## The density and volume per atom of some elemental crystals

For 10 elemental crystals, we worked out the density and volume per atom. The method was PBE+SOC, and the program was the unnamed code. The table shows the values.

| crystal | density (g/cm³) | volume per atom (Å³) |
|---|---|---|
| Sr (fcc) | 2.664 | 54.6 |
| Sn (diamond) | 5.323 | 37.0 |
| Pb (fcc) | 10.734 | 32.1 |
| Sb (Pm-3m) | 6.722 | 30.1 |
| In (Pm-3m) | 6.461 | 29.5 |
| Sn (Pm-3m) | 6.689 | 29.5 |
| Au (diamond) | 11.382 | 28.7 |
| Hf (hcp) | 13.188 | 22.5 |
| Pd (fcc) | 11.539 | 15.3 |
| Ru (bcc) | 11.785 | 14.2 |

The density is highest for Hf, at 13.188 g/cm³. It is lowest for Sr, at 2.664 g/cm³. The volume per atom and the density tend to move in opposite directions. A crystal with a larger volume per atom usually has a lower density. Pb does not fit the trend when compared with In. It has the larger volume per atom of the two (32.1 Å³ and 29.5 Å³). However, its density is higher (10.734 g/cm³ and 6.461 g/cm³). Why is Pb denser than In if its atoms take more space? Its atoms are heavier on average. The mean atomic mass of Pb is 207.20 u, and that of In is 114.82 u.